Calculated mean nearest-neighbour distances of crystals that contain yttrium

The following table gives 8 crystals that contain yttrium together with their mean nearest-neighbour distances, as obtained from PBEsol calculations run in the unnamed plane-wave code. Unlike the other columns, the mean atomic mass needs no calculation of this kind, since it is fixed by the formula.

| crystal | structure | mean nearest-neighbour distance (Å) | mean atomic mass (u) |
|---|---|---|---|
| YAl3B2N6 | P3m1 | 1.8494 | 22.96 |
| YSc2GaN4 | I4/mmm | 2.1728 | 38.07 |
| SmYO2F2 | R3m | 2.3137 | 51.54 |
| Y2SeO2 | I4/mmm | 2.4138 | 57.76 |
| YHf3Mn3Ge6 | P6mm | 2.5695 | 94.23 |
| YP2 | Pnma | 2.5984 | 50.28 |
| YPtGe | half-Heusler | 2.7578 | 118.87 |
| Y3ScPt4Bi4 | P-43m | 2.8357 | 160.66 |

If you sort the table by mean atomic mass, you will find that a higher mean atomic mass generally means a larger mean nearest-neighbour distance. One exception is worth pointing out: Y2SeO2 has a higher mean atomic mass than YP2 (57.76 u against 50.28 u), but its mean nearest-neighbour distance is smaller, 2.4138 Å compared with 2.5984 Å. Y3ScPt4Bi4 stands out with the largest mean nearest-neighbour distance in the table (2.8357 Å), while the smallest mean nearest-neighbour distance belongs to YAl3B2N6 (1.8494 Å). A word of caution: calculations like these say nothing about whether every crystal here can be made, and some of them are known only on paper.